Here are 9 crystals of three elements with their formation energy and maximum atomic spin moment. The values come from PBE+U calculations run in VASP 6.6.1. Mean atomic mass is just worked out from the formula, so it isn't a computed result like the other columns.

<table>
<tr><th>crystal</th><th>structure</th><th>mean atomic mass (u)</th><th>formation energy (eV/atom)</th><th>max. spin moment of an atom (μB)</th></tr>
<tr><td>Mg3V2O8</td><td>Cmce</td><td>23.29</td><td>−2.770</td><td>0.00</td></tr>
<tr><td>NiCO3</td><td>R-3c</td><td>23.74</td><td>−1.667</td><td>1.80</td></tr>
<tr><td>Cr4Cu3O8</td><td>P-1</td><td>35.11</td><td>−1.508</td><td>3.60</td></tr>
<tr><td>GeFe2O4</td><td>I4_1/amd</td><td>35.47</td><td>−1.832</td><td>3.74</td></tr>
<tr><td>BaMnF4</td><td>Cmc2_1</td><td>44.71</td><td>−3.591</td><td>4.66</td></tr>
<tr><td>TlFe3O6</td><td>P2/c</td><td>46.79</td><td>−1.449</td><td>4.27</td></tr>
<tr><td>MnTlO3</td><td>P6_3cm</td><td>61.46</td><td>−1.519</td><td>3.95</td></tr>
<tr><td>EuFe4Si2</td><td>P4_2/mnm</td><td>61.64</td><td>−0.217</td><td>6.68</td></tr>
<tr><td>EuAl8Ir4</td><td>I4/mmm</td><td>87.44</td><td>−0.695</td><td>6.67</td></tr>
</table>

As a rule, a higher mean atomic mass goes along with a larger maximum atomic spin moment in this table, though it doesn't hold for every pair. It doesn't hold for MnTlO3 and BaMnF4. With 61.46 u against 44.71 u, MnTlO3 has the higher mean atomic mass of the two, yet its maximum atomic spin moment (3.95 μB) is smaller than that of BaMnF4 (4.66 μB).

EuFe4Si2 has the largest maximum atomic spin moment in the table (6.68 μB), and Mg3V2O8 has the smallest maximum atomic spin moment (0.00 μB). A similar mean atomic mass doesn't mean a similar maximum atomic spin moment here. MnTlO3 and EuFe4Si2 have 61.46 u and 61.64 u, but 3.95 μB and 6.68 μB. Taking the 6 crystals that contain oxygen as one group, their mean maximum atomic spin moment is 2.89 μB, while the other crystals average 6.00 μB.